# Elastic constant C11 and elastic constant C12 computed for a set of crystals of space group Fm-3m

We calculated the elastic constant C11 and elastic constant C12 of 14 crystals of space group Fm-3m with PET-OMAD-S. The runs were done in UPET 0.3.1. The table below collects the results.

| crystal | C11 (GPa) | C12 (GPa) |
|---|---|---|
| AuPt7 | 280 | 227.3 |
| K2TaPO6 | 415 | 111.7 |
| Ba2ZnWO6 | 184 | 110.6 |
| CuW2O6 | 545 | 81.5 |
| K2TaAsO6 | 394 | 81.0 |
| K2TaSbO6 | 380 | 70.5 |
| LaAg3 | 63 | 65.8 |
| Ba2YBiO6 | 245 | 60.4 |
| Cs2NaYF6 | 61 | 23.1 |
| Cs2AgSbCl6 | 47 | 20.9 |
| Sr6BiSbN2 | 113 | 20.4 |
| Rb2SnI6 | 17 | 9.7 |
| Cs2SnI6 | 16 | 8.1 |
| NaPF6 | 56 | 5.8 |

At 227.3 GPa, AuPt7 shows the highest elastic constant C12 of the set. NaPF6 shows the lowest, with 5.8 GPa. A higher elastic constant C12 usually goes with a higher elastic constant C11 in this set. AuPt7 and CuW2O6 run against this trend. AuPt7 has the higher elastic constant C12 (227.3 GPa against 81.5 GPa). Yet its elastic constant C11 is lower (280 GPa against 545 GPa). The comparison of Ba2ZnWO6 with K2TaSbO6 gives another counterexample. For Ba2ZnWO6, the elastic constant C12 is 110.6 GPa, and for K2TaSbO6, it is 70.5 GPa. Despite the higher elastic constant C12, Ba2ZnWO6 has an elastic constant C11 of 184 GPa, which is lower than the 380 GPa of K2TaSbO6. The 3 crystals that contain caesium have a mean elastic constant C12 of 17.4 GPa. The remaining crystals average 76.8 GPa. Consider K2TaPO6 and Ba2ZnWO6. Their elastic constants C12 are close (111.7 GPa and 110.6 GPa). Their elastic constants C11 are clearly different (415 GPa and 184 GPa).

Calculations of this kind do not establish that each crystal can be made. Some of these crystals exist only on paper.